Computed values of lattice parameter a, formation energy and density, crystals of space group P-43m that contain carbon

This table holds the calculated lattice parameter a, formation energy and density of 10 crystals of space group P-43m that contain carbon. The calculations were done in CP2K at the LDA level.

| crystal | a (Å) | formation energy (eV/atom) | density (g/cm³) |
|---|---|---|---|
| Ge5C3 | 4.7869 | 0.607 | 6.0 |
| SnC7 | 3.9511 | 1.268 | 5.5 |
| Si5C3 | 4.5974 | 0.177 | 3.0 |
| Ge7C | 5.3232 | 0.313 | 5.7 |
| Sn5C3 | 5.3434 | 1.022 | 6.9 |
| Si4Ge3C | 5.1830 | 0.216 | 4.1 |
| Sn3C5 | 4.6204 | 1.216 | 7.0 |
| Ge4Sn3C | 5.6526 | 0.443 | 6.1 |
| Si4GeC3 | 4.6120 | 0.210 | 3.7 |
| Si3SnC4 | 4.4774 | 0.099 | 4.6 |

Sn3C5 has the highest density of all entries (7.0 g/cm³), while Si5C3 has the lowest (3.0 g/cm³). Crystals with a higher formation energy mostly have a higher density as well.

This does not hold for SnC7 and Ge4Sn3C. The formation energy of SnC7 is higher (1.268 eV/atom against 0.443 eV/atom), but its density of 5.5 g/cm³ is lower than the 6.1 g/cm³ of Ge4Sn3C. Likewise, Si4GeC3 does not follow the tendency when set beside Si3SnC4. Its formation energy (0.210 eV/atom) is higher than that of Si3SnC4 (0.099 eV/atom), while its density (3.7 g/cm³) is lower than that of Si3SnC4 (4.6 g/cm³). The mean density is 3.8 g/cm³ for the 4 crystals that contain silicon and 6.2 g/cm³ for all others. Going down the group in the series Si5C3 3.0 g/cm³, Ge5C3 6.0 g/cm³, Sn5C3 6.9 g/cm³, the density rises at every step.